Calculated values of surface energy and mean nearest-neighbour distance are given below for 14 films with (11-20) faces. All calculations used CHGNet 0.3.0 and were run in the chgnet package.

\begin{tabular}{lrrrr}
\hline
crystal & crystal structure & film & surface energy (J/m²) & mean nearest-neighbour distance (Å) \\
\hline
AlN(11-20) & wurtzite & 4.7 Å & 1.72 & 1.83 \\
GaAlN2(11-20) & R3m & 6.3 Å & 1.33 & 1.85 \\
LiAlO2(11-20) & R-3m & 7.0 Å & 1.51 & 1.88 \\
LiTaO3(11-20) & R3c & 7.7 Å & 1.04 & 1.92 \\
Si2GeC(11-20) & R3m & 8.4 Å & 0.60 & 1.99 \\
Si3C(11-20) & P3m1 & 10.1 Å & 0.67 & 1.99 \\
CuCl(11-20) & wurtzite & 3.8 Å & 0.00 & 2.20 \\
CdO(11-20) & wurtzite & 3.6 Å & 0.46 & 2.25 \\
Zn3SeS2(11-20) & R3m & 7.7 Å & 0.31 & 2.33 \\
MoP(11-20) & WC type & 8.0 Å & 1.16 & 2.43 \\
Al3Cu2(11-20) & P-3m1 & 4.1 Å & 0.76 & 2.53 \\
Cd2Hg2SeS3(11-20) & P3m1 & 6.4 Å & 0.12 & 2.53 \\
GaInSbAs(11-20) & R3m & 6.5 Å & 0.18 & 2.57 \\
CaCd2As2(11-20) & P-3m1 & 6.7 Å & 0.30 & 2.75 \\
\hline
\end{tabular}

At the top of the range for mean nearest-neighbour distance is CaCd2As2(11-20), with 2.75 Å. At the bottom is AlN(11-20), with 1.83 Å. The data suggest that the mean nearest-neighbour distance is generally smaller for crystals with a higher surface energy. Compare Al3Cu2(11-20) with CuCl(11-20): surface energy 0.76 J/m² against 0.00 J/m², mean nearest-neighbour distance 2.53 Å against 2.20 Å. Here the higher surface energy comes with a larger mean nearest-neighbour distance, contrary to the tendency. Another departure from the trend is seen with MoP(11-20) and Si2GeC(11-20). The surface energy of MoP(11-20) is higher than that of Si2GeC(11-20) (1.16 J/m² against 0.60 J/m²), but the mean nearest-neighbour distance of MoP(11-20) is larger, at 2.43 Å compared with 1.99 Å.